### Table: lattice parameter c and c-axis lattice thermal conductivity at 300 K of crystals of space group I-42m

This entry records the lattice parameter c and c-axis lattice thermal conductivity at 300 K of 15 crystals of space group I-42m. The values came from r2SCAN calculations run in the unnamed code. Mean atomic mass was not a result of the runs. It was worked out from each formula.

```
crystal	mean atomic mass (u)	c (Å)	c-axis lattice thermal conductivity at 300 K (W/(m K))
Ga4SbAsP2	67.19	11.354	26.51
ZnCu2GeTe4	96.94	11.985	9.04
CdAg2GeTe4	113.90	12.758	1.06
InAgHg2Te4	141.78	12.991	0.89
TlAgHg2Te4	152.98	13.140	0.95
AlAgHg2Te4	130.80	12.624	0.71
CdAg2SiTe4	108.33	12.697	1.01
CdAg2SnTe4	119.66	13.031	1.46
Zn2AlCuS4	43.69	10.630	12.43
CdCu2GeTe4	102.82	11.997	4.79
GaCd2AgSe4	89.79	11.608	2.08
Zn2AlAgSe4	72.69	11.208	3.17
Cu3SbSe4	78.54	11.289	4.31
Al4SbAsP2	45.82	11.391	32.78
In4SbAsP2	89.74	12.238	15.81
```

Al4SbAsP2 came out with the highest c-axis lattice thermal conductivity at 300 K (32.78 W/(m K)), while AlAgHg2Te4 had the lowest c-axis lattice thermal conductivity at 300 K (0.71 W/(m K)). In most cases, a crystal with a higher c-axis lattice thermal conductivity at 300 K showed a lower mean atomic mass.

ZnCu2GeTe4 and Zn2AlAgSe4 were one exception. Although ZnCu2GeTe4 had the higher c-axis lattice thermal conductivity at 300 K (9.04 W/(m K), against 3.17 W/(m K) for Zn2AlAgSe4), its mean atomic mass of 96.94 u was higher than the 72.69 u of Zn2AlAgSe4. The series Al4SbAsP2 32.78 W/(m K), Ga4SbAsP2 26.51 W/(m K), In4SbAsP2 15.81 W/(m K) showed the c-axis lattice thermal conductivity at 300 K falling at each step down the group. The 3 crystals that contain phosphorus had a mean c-axis lattice thermal conductivity at 300 K of 25.03 W/(m K). The others had a mean of 3.49 W/(m K).

These calculations did not show whether all of these crystals can be made. Some of them exist only on paper.